Crystals that contain oxygen: calculated minimum optical phonon frequency, density and mean nearest-neighbour distance

Using UPET 0.3.1, we computed the minimum optical phonon frequency, density and mean nearest-neighbour distance of 9 crystals that contain oxygen at the PET-OMAD-S level. The results are listed in the table.

```
crystal                    min. optical phonon at Γ (cm⁻¹)  density (g/cm³)  mean nearest-neighbour distance (Å)
LaPO4 (I4_1/amd)                                        70              4.7                                1.703
HfSiO4 (Cmmm)                                          141              7.4                                1.845
SbAsO4 (I4_1/a)                                        -53              5.9                                1.846
VAlO4 (I-4m2)                                         -266              3.9                                1.862
TiO2 (rutile)                                           13              4.3                                1.942
La3Ge2N3O4 (Immm)                                       61              7.3                                2.106
CaMoO3 (cubic perovskite)                              -82              5.1                                2.120
Nb2PNO (P2/m)                                          -60              4.8                                2.158
CaMgO2 (R-3m)                                          208              3.5                                2.217
```

We find no evident connection between the mean nearest-neighbour distance and the minimum optical phonon frequency for this set of crystals. Values of the minimum optical phonon frequency span the interval between -266 cm⁻¹, found for VAlO4, and 208 cm⁻¹, found for CaMgO2.

In the table of phonon frequencies, negative entries denote imaginary frequencies, which indicate that the structure is not stable in this form.